# Fermi velocities calculated for crystals that contain nitrogen

Using GPAW, the Fermi velocities were calculated at the PW91 level for 12 crystals that contain nitrogen, and the values are summarised in the following table. The structures were not relaxed in this step but had already been optimised with PBEsol. Unlike the other columns, the mean atomic mass is obtained from the formula rather than from the calculations.

```
crystal  structure  mean Fermi velocity (×10⁵ m/s)  mean atomic mass (u)
HfWN2         P3m1                             2.3                 97.59
HfCrCN        P3m1                             3.1                 64.13
HfMoCN        P3m1                             3.5                 75.11
ZrMoN2       P-3m1                             3.6                 53.80
TiMoN2       P-3m1                             3.6                 42.96
HfMoN2       P-3m1                             3.9                 75.61
HfTiN2       P-6m2                             4.2                 63.59
VMoN2       P4/mmm                             4.3                 43.73
CrMoN2       P-3m1                             4.5                 43.99
HfMoN2       P-6m2                             4.5                 75.61
AlGaSbN        R3m                             5.5                 58.12
WMoN2        P-3m1                             7.4                 76.95
```

Values of the Fermi velocity range from 2.3 ×10⁵ m/s for HfWN2 to 7.4 ×10⁵ m/s for WMoN2. Within this set, the mean atomic mass does not vary with the Fermi velocity in any systematic way. Of the crystals in the table, 6 contain hafnium. Their mean Fermi velocity is 3.6 ×10⁵ m/s, whereas the remaining crystals average 4.8 ×10⁵ m/s.